**Computed volume per atom and density for crystals of three elements**

For 15 crystals of three elements, the volume per atom and density given below were calculated at the PBE level using VASP.

| crystal | volume per atom (Å³) | density (g/cm³) |
|---|---|---|
| SrErAs3 (cubic perovskite) | 30.95 | 5.1 |
| Sr2TeO (P4/mmm) | 29.70 | 4.5 |
| InAgS (P4/mmm) | 29.26 | 4.8 |
| NdBi2S3 (P-3m1) | 26.92 | 6.8 |
| La2Zr3O (P6mm) | 26.71 | 5.9 |
| Na3TlCl4 (Im-3m) | 24.36 | 3.5 |
| Y3SiC (Pmc2_1) | 22.07 | 4.6 |
| Sc2GeSe (P4/mmm) | 20.76 | 4.8 |
| K3LuN2 (P-6m2) | 19.53 | 4.5 |
| HfSi3O8 (P-4) | 18.36 | 2.9 |
| LuGe3O (Pm-3m) | 17.60 | 7.7 |
| LiNb3P (P4/mmm) | 17.02 | 6.2 |
| Be4Ga2C (C2/m) | 14.31 | 3.1 |
| MgAg2F6 (Fm-3m) | 12.29 | 5.3 |
| ZrAl3N4 (P4/mmm) | 9.74 | 4.9 |

Among the crystals listed, LuGe3O has the highest density (7.7 g/cm³) and HfSi3O8 the lowest (2.9 g/cm³). Comparing density with volume per atom across the table reveals no clear trend. Mean atomic mass divided by volume per atom gives the density. When these are in u and Å³, respectively, the value in g/cm³ follows on multiplying by 1.6605.